The values in the table are not measured but calculated: Poisson's ratio, mean nearest-neighbour distance and longitudinal speed of sound for 13 crystals of space group F-43m, obtained with PBEsol in VASP.

| crystal | Poisson's ratio | mean nearest-neighbour distance (Å) | longitudinal speed of sound (km/s) |
|---|---|---|---|
| Si5CN8 | 0.2174 | 1.72 | 12.24 |
| SrLaTiAlO6 | 0.2425 | 2.06 | 7.79 |
| BaSrNbAlO6 | 0.2442 | 2.11 | 7.31 |
| Na2AlIn | 0.2582 | 3.08 | 3.90 |
| SiGe6O8 | 0.2638 | 1.83 | 4.16 |
| Mg4SiSnO8 | 0.2829 | 1.87 | 7.96 |
| PtTeS | 0.2936 | 2.48 | 3.09 |
| NaTlGeF6 | 0.3160 | 2.00 | 3.41 |
| Zr5SiN8 | 0.3252 | 2.01 | 7.77 |
| CsKB6H6 | 0.3325 | 1.50 | 3.25 |
| TiTaW2 | 0.3455 | 2.75 | 4.73 |
| TiCu4Ru | 0.3766 | 2.49 | 5.38 |
| HfSiO4 | 0.4076 | 1.68 | 6.61 |

The mean nearest-neighbour distance does not follow the longitudinal speed of sound in any clear way for these crystals. In this set, no crystal has a mean nearest-neighbour distance above that of Na2AlIn (3.08 Å), and none has one below that of CsKB6H6 (1.50 Å).